Crystals of space group P-4m2: elastic constant C13, volume per atom and elastic constant C12

Calculations with MACE-MPA-0 in MACE gave the elastic constant C13, volume per atom and elastic constant C12 of 15 crystals of space group P-4m2. The table below shows the results. The mean atomic mass depends only on the formula. The calculations do not affect it.

| crystal | mean atomic mass (u) | C13 (GPa) | volume per atom (Å³) | C12 (GPa) |
|---|---|---|---|---|
| NbVO4 | 34.64 | 89.28 | 10.3 | 259.29 |
| MgCuO2 | 29.96 | 91.52 | 10.8 | 203.01 |
| FeCo2Ni4Pt | 75.45 | 168.80 | 11.7 | 162.41 |
| TiCo3Ru3Mo | 77.98 | 184.04 | 13.1 | 175.29 |
| Co3Cu3Sb2 | 76.37 | 113.42 | 13.5 | 108.35 |
| ScZnAlC2 | 32.27 | 67.71 | 13.5 | 170.03 |
| Nb2Co3Ir3 | 117.41 | 222.26 | 13.8 | 219.70 |
| NiPd2RuGe2 | 86.31 | 122.36 | 14.8 | 144.95 |
| NiPd2MoGe2 | 85.46 | 121.66 | 15.0 | 142.75 |
| Ga2PN | 46.11 | 64.39 | 16.1 | 39.08 |
| KTiCuN2 | 35.70 | 28.31 | 16.2 | 73.54 |
| Al2AsP | 39.96 | 74.27 | 21.9 | 44.46 |
| AlGa2SbP4 | 51.51 | 53.68 | 22.7 | 36.84 |
| Ga3CuP2Te2 | 73.73 | 49.08 | 24.3 | 28.60 |
| LiTlSnP2 | 78.40 | 23.79 | 28.2 | 24.45 |

The elastic constant C13 ranges from 23.79 GPa for LiTlSnP2 to 222.26 GPa for Nb2Co3Ir3. The table shows a tendency. The higher the elastic constant C13, the higher the elastic constant C12, in most cases.

FeCo2Ni4Pt goes against this tendency when set beside NbVO4. Its elastic constant C13 is higher (168.80 GPa against 89.28 GPa). Its elastic constant C12 is lower (162.41 GPa against 259.29 GPa). The elastic constant C13 of Co3Cu3Sb2, 113.42 GPa, is higher than the 67.71 GPa of ScZnAlC2. Even so, the elastic constant C12 of Co3Cu3Sb2 is lower, at 108.35 GPa compared with 170.03 GPa for ScZnAlC2. This is also an exception. The table holds 4 crystals that contain cobalt. The mean elastic constant C13 is 172.13 GPa for these and 71.46 GPa for the rest.